This entry covers 17 crystals of space group R-3m that contain carbon. Their volume per atom and lattice parameter c were calculated with optB88-vdW, using CP2K 2026.2.

| crystal | volume per atom (Å³) | c (Å) |
|---|---|---|
| SiC | 11.1 | 16.00 |
| TaNbC2 | 11.2 | 15.52 |
| CdCN2 | 13.6 | 14.67 |
| ZrHfC2 | 12.8 | 16.22 |
| C | 9.1 | 20.58 |
| VMoC2 | 9.8 | 14.85 |
| HfTaC2 | 11.7 | 15.75 |
| ZrMoC2 | 11.6 | 15.70 |
| ZrTaC2 | 12.0 | 15.91 |
| Y2CF | 16.2 | 17.51 |
| SrCN2 | 17.4 | 15.21 |
| WMoC2 | 10.5 | 15.14 |
| La2CF | 19.9 | 18.96 |
| Hf2SiC | 15.6 | 19.80 |
| TiMoC2 | 10.2 | 15.17 |
| CaCN2 | 14.6 | 14.87 |
| TiTaC2 | 10.7 | 15.21 |

Knowing the lattice parameter c of a crystal in this table says little about its volume per atom. SrCN2 and TiMoC2 match closely in lattice parameter c (15.21 Å, 15.17 Å). Their volume per atom values of 17.4 Å³ and 10.2 Å³ do not.